Calculated density of states near the Fermi level, density, formation energy and mean nearest-neighbour distance of crystals of space group Pn-3m

Listed in the table are the density of states near the Fermi level, density, formation energy and mean nearest-neighbour distance of 9 crystals of space group Pn-3m, computed with PBEsol using the VASP code.

```
crystal  DOS within 0.2 eV of the Fermi level (states/eV per atom)  density (g/cm³)  formation energy (eV/atom)  mean nearest-neighbour distance (Å)
Zn3P2                                                          0.1              4.8                      0.0127                                2.434
Zn3As2                                                         0.2              5.8                      0.0669                                2.530
Cd3P2                                                          0.1              5.7                      0.1609                                2.662
Hg3Sb2                                                         0.4              9.1                      0.2120                                2.925
Sn3P2                                                          0.3              5.0                      0.2487                                2.820
Cu3Sb2                                                         0.6              7.0                      0.2851                                2.553
Zn3Bi2                                                         0.3              7.6                      0.3043                                2.796
Hg3As2                                                         0.5              9.4                      0.3088                                2.785
Hg3P2                                                          0.4              9.1                      0.4165                                2.701
```

A higher formation energy and a higher density tend to go together in these crystals, even if not every crystal fits the pattern. Not every pair follows this pattern. Compare Sn3P2 and Zn3As2: Sn3P2 has the higher formation energy, 0.2487 eV/atom to 0.0669 eV/atom, and still its density, 5.0 g/cm³, is lower than the 5.8 g/cm³ of Zn3As2. Cu3Sb2 and Hg3Sb2 likewise do not follow this pattern. With 0.2851 eV/atom, Cu3Sb2 has a higher formation energy than Hg3Sb2, which has 0.2120 eV/atom, but the density of Cu3Sb2 (7.0 g/cm³) is lower than that of Hg3Sb2 (9.1 g/cm³). The density is highest for Hg3As2 (9.4 g/cm³) and lowest for Zn3P2 (4.8 g/cm³). It helps to split the table in two. Of the crystals, 3 contain mercury, and their mean density is 9.2 g/cm³, whereas the other crystals have a mean of 6.0 g/cm³. For Zn3P2 4.8 g/cm³, Cd3P2 5.7 g/cm³, Hg3P2 9.1 g/cm³, where one element is replaced by the next one down the same group, the density goes up at each step.